The table lists effective electron mass and minimum direct gap for 7 crystals of three elements, calculated with mBJ in VASP 6.6.1. Geometries come from an earlier relaxation with r2SCAN+rVV10. The mean atomic mass is fixed by the formula and is not a result of the runs.

| crystal | structure | electron mass (mₑ) | mean atomic mass (u) | minimum direct gap (eV) |
|---|---|---|---|---|
| CdSnO2 | P4mm | 0.42 | 65.8 | 1.772 |
| ZnSnO2 | P4mm | 0.57 | 54.0 | 2.731 |
| B2PN | P-6m2 | 0.17 | 16.7 | 0.749 |
| Ge4Se3S | Pm | 0.29 | 69.9 | 1.287 |
| MgSnO2 | P4mm | 0.57 | 43.8 | 3.076 |
| B2AsN | P-6m2 | 0.15 | 27.6 | 0.686 |
| GeSnO2 | P4mm | 0.29 | 55.8 | 2.214 |

The 4 crystals that contain oxygen have a mean effective electron mass of 0.46 mₑ, the rest 0.20 mₑ. A larger minimum direct gap generally goes with a larger effective electron mass here, though not in every case. GeSnO2 and CdSnO2 go against this: GeSnO2 has the larger minimum direct gap (2.214 eV against 1.772 eV) but the smaller effective electron mass (0.29 mₑ against 0.42 mₑ).